### Results for crystals of space group Pnma that contain oxygen: band gap and electronic permittivity

Here we have 14 crystals of space group Pnma that contain oxygen. Their band gap and electronic permittivity were computed with PBEsol, using VASP 6.6.1.

```
crystal  band gap (eV)  electronic relative permittivity
CsClO3             5.6                             2.317
SrCO3              4.4                             2.822
Li2HIO             4.3                             2.879
NaLiO              3.6                             2.992
AlHO2              5.9                             3.131
RbLiO              2.4                             3.241
ScHO2              4.7                             4.046
ZnSiO3             3.7                             4.070
PbCO3              3.2                             4.201
SrZrO3             3.7                             4.671
ThO2               3.4                             5.473
HfO2               3.2                             5.708
NaNbO3             2.0                             6.282
CaTiO3             2.4                             6.335
```

The electronic permittivity and the band gap tend to move in opposite directions: where the electronic permittivity is higher, the band gap is mostly smaller. The tendency does not hold for SrZrO3 compared with RbLiO. Although the electronic permittivity of SrZrO3 is higher, at 4.671 against 3.241, its band gap of 3.7 eV is larger than the 2.4 eV of RbLiO.

A mean electronic permittivity of 3.037 holds for the 3 crystals that contain lithium, while the rest average 4.460. At one end of the electronic permittivity range we find CaTiO3 with 6.335, and at the other end CsClO3 with 2.317.